**Calculated values of maximum zone-centre phonon frequency without LO shift, lattice parameter a and minimum optical phonon frequency for crystals with the cubic Laves structure**

Using MACE, we computed the maximum zone-centre phonon frequency without LO shift, lattice parameter a and minimum optical phonon frequency of 9 crystals with the cubic Laves structure at the MACE-MPA-0 level. The results are listed in the table. The column for the mean atomic mass contains values derived from the chemical formulae, not from the calculations.

```
crystal	max. phonon at Γ, no LO shift (cm⁻¹)	a (Å)	min. optical phonon at Γ (cm⁻¹)	mean atomic mass (u)
KSb2	110	9.188	-55.07	94.2
TiNi2	388	6.725	49.53	55.1
MgZn2	231	7.356	60.23	51.7
YIr2	219	7.585	76.90	157.8
ZrW2	188	7.672	95.35	153.0
TaZn2	306	7.087	102.39	103.9
HfW2	216	7.632	104.57	182.1
V2W	230	7.010	117.69	95.2
TaFe2	308	6.821	128.90	97.5
```

A higher maximum zone-centre phonon frequency without LO shift is, for most of the crystals, accompanied by a smaller lattice parameter a. This trend is not without exceptions. MgZn2 has a higher maximum zone-centre phonon frequency without LO shift than V2W (231 cm⁻¹ against 230 cm⁻¹), yet its lattice parameter a is larger (7.356 Å against 7.010 Å). With a lattice parameter a of 9.188 Å, KSb2 stands at the upper end of the range, while TiNi2, at 6.725 Å, marks the lower end. Negative values in the phonon table should be read as imaginary frequencies. Their presence shows that the structure, as given, is not dynamically stable.